This table covers 18 crystals with the Heusler structure. It gives their shear modulus, lattice parameter a and density, calculated with PBEsol. The program was Quantum ESPRESSO 7.5. The mean atomic mass is not a calculated result. It follows from the formula.

\begin{tabular}{lrrrr}
\hline
crystal & shear modulus (GPa) & a (Å) & mean atomic mass (u) & density (g/cm³) \\
\hline
Ga2CoRu & 98.60 & 5.84 & 74.86 & 10.0 \\
TiAlNi2 & 71.27 & 5.83 & 48.06 & 6.5 \\
LiAl2Pt & 68.05 & 6.03 & 64.00 & 7.7 \\
TiZnCu2 & 59.09 & 5.90 & 60.08 & 7.8 \\
TiGaNi2 & 57.79 & 5.81 & 58.74 & 8.0 \\
AlRu2W & 56.85 & 6.07 & 103.24 & 12.3 \\
HfInCu2 & 56.16 & 6.30 & 105.10 & 11.1 \\
MgNi2Sn & 53.03 & 6.09 & 65.10 & 7.7 \\
ZrZnCu2 & 48.14 & 6.11 & 70.92 & 8.3 \\
TiNi2Sn & 40.94 & 6.04 & 70.99 & 8.6 \\
HfInAu2 & 30.45 & 6.68 & 171.81 & 15.3 \\
HfInAg2 & 29.40 & 6.67 & 127.26 & 11.4 \\
ScInAu2 & 29.23 & 6.68 & 138.43 & 12.4 \\
Zn2AgAu & 27.48 & 6.23 & 108.90 & 12.0 \\
LiAg2Ge & 27.22 & 6.30 & 73.83 & 7.8 \\
NaLi2As & 26.76 & 6.38 & 27.95 & 2.9 \\
MgCdAg2 & 24.66 & 6.58 & 88.11 & 8.2 \\
Li2MgTl & 19.91 & 6.66 & 60.64 & 5.5 \\
\hline
\end{tabular}

As a rule, the lattice parameter a is smaller where the shear modulus is higher. The rule is not strict. An exception: HfInAu2 has a higher shear modulus than NaLi2As (30.45 GPa against 26.76 GPa). Its lattice parameter a is larger all the same (6.68 Å against 6.38 Å). Series: HfInCu2 56.16 GPa, HfInAg2 29.40 GPa, HfInAu2 30.45 GPa. One element is replaced by the next one down its group. The shear modulus shows no steady trend.